The table below lists the distance to the site's neighbours and change in volume per atom of 16 point defects in crystals that contain cobalt, which I calculated with SevenNet-l3i5 in SevenNet.

```
crystal      crystal structure                                              defect  mean distance to neighbours (Å)  change in volume (%)
HfCoPt6                 P4/mmm                          Ga-doped, cell of 32 atoms                             2.80                 0.485
TaNbCoRu5                 Immm                           V-doped, cell of 32 atoms                             2.68                −1.043
CoPtSi2                 Pmc2_1                                            6.25% In                             2.68                 1.825
Al5Co2Ni2Ir                R3m                                              20% Sn                             2.65                 7.136
CoNi4Ru3                  P2/m                          Pt-doped, cell of 32 atoms                             2.64                 1.943
Fe2CoPt                  P-6m2                                            11.1% Al                             2.63                 0.811
FeCoNiPt                  P2/m                                              25% Zn                             2.63                 0.600
Co3IrSi3Ge                  R3                          Cu-doped, cell of 32 atoms                             2.60                −0.517
Fe2Co3Pt3                P-4m2                                              25% Cu                             2.57                −0.572
FeCoSi                   P-3m1  16.7% Ga, −1.2% biaxial strain in the (0001) plane                             2.57                −0.132
Ti2FeCo                 P4/mmm                                            12.5% Mn                             2.54                 0.144
CoSi                     P2_13                          Mn-doped, cell of 32 atoms                             2.54                 0.266
Fe2CoNi2                  I4mm                                              25% Al                             2.52                 0.859
CoNiSi4                   R-3m                          Pt-doped, cell of 24 atoms                             2.47                 2.498
HfCo2              cubic Laves                          Fe-doped, cell of 24 atoms                             2.42                 0.452
TiCo2              cubic Laves                          Ni-doped, cell of 24 atoms                             2.35                −0.189
```

I can make out no clear relation between distance to the site's neighbours and change in volume per atom in this table.